We calculated the basal-plane product of resistivity and mean free path and volume per atom of 15 crystals of three elements with PBEsol as implemented in the unnamed code, and the values are collected in the table.

```
crystal	basal-plane product of resistivity and mean free path (×10⁻¹⁶ Ω m²)	volume per atom (Å³)
TaNbC2 (P4/mmm)	7.2	10.98
TiMoN2 (R3m)	25.0	11.74
VWN (R3m)	9.2	11.10
TaWN2 (P3m1)	8.7	12.22
Mg2Ni3P (R-3m)	16.4	12.53
Mo2PN (P-6m2)	10.1	11.88
LuAuGe (P6_3mc)	67.9	19.46
Ru2SiGe3 (P3m1)	12.4	16.49
TaRhRu2 (P4/mmm)	5.8	14.28
LaRuSi3 (I4mm)	20.2	17.71
Al3CoAg (P3m1)	13.7	15.11
ZrVGe2 (P4/mmm)	17.0	17.72
Zr2WN3 (P-3m1)	6.6	11.09
HfNb2C3 (P-3m1)	11.2	11.39
LaAu2B2 (I4/mmm)	16.5	15.53
```

When the crystals were compared pairwise, the one with the larger basal-plane product of resistivity and mean free path usually also had the larger volume per atom. The trend was broken by TiMoN2 and Ru2SiGe3: although the basal-plane product of resistivity and mean free path was larger for TiMoN2 (25.0 ×10⁻¹⁶ Ω m²) than for Ru2SiGe3 (12.4 ×10⁻¹⁶ Ω m²), the volume per atom of TiMoN2 was smaller, at 11.74 Å³ against 16.49 Å³. Grouping the crystals showed that the 3 that contain germanium had an average basal-plane product of resistivity and mean free path of 32.4 ×10⁻¹⁶ Ω m², while the remaining ones had an average of 12.5 ×10⁻¹⁶ Ω m². The basal-plane product of resistivity and mean free path was largest for LuAuGe (67.9 ×10⁻¹⁶ Ω m²) and smallest for TaRhRu2 (5.8 ×10⁻¹⁶ Ω m²).